**Crystals that contain molybdenum, with computed phonon-limited resistivity at 300 K and mean nearest-neighbour distance**

For 8 crystals that contain molybdenum, the phonon-limited resistivity at 300 K and mean nearest-neighbour distance were calculated with PBEsol, using the unnamed plane-wave code, and the results are collected in the following table.

```
crystal   structure  resistivity from phonons at 300 K (μΩ cm)  mean nearest-neighbour distance (Å)
Nb5Mo3       P4/mmm                                       6.56                                 2.76
TiMo3N4       P-3m1                                      25.68                                 2.14
NbAlMo2      P4/mmm                                      51.38                                 2.70
TaMo      CsCl type                                       4.15                                 2.77
TaW2MoC4       Pmm2                                      18.72                                 2.18
NbCu6Mo      P4/mmm                                      36.60                                 2.53
Rh5Mo         P-62m                                      15.63                                 2.66
NbMo3         Fm-3m                                       5.70                                 2.74
```

At one end of the range lies NbAlMo2, whose phonon-limited resistivity at 300 K of 51.38 μΩ cm is the highest in the table. At the other end lies TaMo, with 4.15 μΩ cm. Crystals with a higher phonon-limited resistivity at 300 K are generally found to have a smaller mean nearest-neighbour distance, although the trend is not followed in every case. If NbAlMo2 is compared with TaW2MoC4, the tendency is seen to be reversed. The phonon-limited resistivity at 300 K of NbAlMo2 (51.38 μΩ cm) is higher than that of TaW2MoC4 (18.72 μΩ cm), whereas its mean nearest-neighbour distance (2.70 Å) is larger than that of TaW2MoC4 (2.18 Å).